This table gives calculated distance to the site's neighbours, change in volume per atom and substitution energy for 10 lead-doped crystals. The calculations used MACE-MPA-0 and were run in MACE.

| crystal | crystal structure | defect | mean distance to neighbours (Å) | change in volume (%) | substitution energy (eV) |
|---|---|---|---|---|---|
| AlGa3Sb2As2 | P-4m2 | Pb-doped, cell of 32 atoms | 2.893 | 1.87 | 0.98 |
| Au5Sn | R32 | Pb-doped, cell of 24 atoms | 3.058 | 1.11 | 0.36 |
| TiN | rock salt | Pb-doped, cell of 32 atoms | 2.252 | 4.44 | 8.33 |
| YAlIn2N4 | Pm | Pb-doped, cell of 32 atoms | 2.403 | 0.52 | 4.43 |
| AlN | rock salt | Pb-doped, cell of 54 atoms | 2.175 | 3.70 | 8.63 |
| AlIn3P4 | P-42m | Pb-doped, −2.4% biaxial strain in the (001) plane, cell of 32 atoms | 2.660 | 1.98 | 2.31 |
| Al3GaO6 | R-3 | Pb-doped, cell of 40 atoms | 2.195 | 3.82 | 4.48 |
| AgSbTe2 | R-3m | Pb-doped, cell of 28 atoms | 3.182 | 2.86 | -0.24 |
| Al4C3 | R-3m | Pb-doped, cell of 28 atoms | 2.143 | 4.51 | 3.94 |
| Ga2Pt | I4/mmm | Pb-doped, −0.8% biaxial strain in the (001) plane, cell of 24 atoms | 2.740 | 2.68 | 1.18 |

As a rule, though with some exceptions, the substitution energy is lower for crystals whose distance to the site's neighbours is larger. The tendency does not hold for Pb-doped TiN and Pb-doped Al4C3: Pb-doped TiN has the larger distance to the site's neighbours of the two, 2.252 Å against 2.143 Å, but its substitution energy, 8.33 eV, is higher than that of Pb-doped Al4C3, 3.94 eV. The highest substitution energy belongs to Pb-doped AlN (8.63 eV), the lowest to Pb-doped AgSbTe2 (-0.24 eV).

For the neutral defects listed, energies refer to exchange of atoms with the pure elements.